# Formation energy, lattice parameter a and density of crystals of space group Pm-3n

Here we turn to 12 crystals of space group Pm-3n. Their formation energy, lattice parameter a and density, as calculated with PET-OMAD-S in UPET, are listed in the table that follows. The mean atomic mass listed in the table follows from the formula of each crystal and does not depend on the calculations.

| crystal | mean atomic mass (u) | formation energy (eV/atom) | a (Å) | density (g/cm³) |
|---|---|---|---|---|
| Ta3Au | 185.0 | -0.084 | 5.176 | 17.717 |
| Ta3Ge | 153.9 | -0.218 | 5.113 | 15.292 |
| MgTa3 | 141.8 | 0.297 | 5.219 | 13.251 |
| Nb3Bi | 121.9 | -0.032 | 5.310 | 10.817 |
| Nb3Tl | 120.8 | 0.147 | 5.280 | 10.901 |
| Ga3Pt | 101.1 | -0.338 | 4.982 | 10.858 |
| Nb3Sb | 100.1 | -0.328 | 5.239 | 9.248 |
| AgMo3 | 98.9 | 0.371 | 4.978 | 10.654 |
| GaMo3 | 89.4 | -0.191 | 4.910 | 10.029 |
| Nb3Ga | 87.1 | -0.205 | 5.122 | 8.611 |
| MgNb3 | 75.8 | 0.239 | 5.217 | 7.087 |
| Zr3Al | 75.2 | -0.261 | 5.478 | 6.075 |

On the whole, crystals with a higher mean atomic mass also tend to have a higher density, although the trend is not without exceptions. Looking closely, Nb3Bi and Nb3Tl do not fit the pattern. The mean atomic mass is 121.9 u for Nb3Bi and 120.8 u for Nb3Tl, while the density is 10.817 g/cm³ for Nb3Bi and 10.901 g/cm³ for Nb3Tl, so the density of Nb3Bi is lower. Averaging over the 3 crystals that contain tantalum, we obtain a density of 15.420 g/cm³, whereas the rest of the table gives 9.364 g/cm³.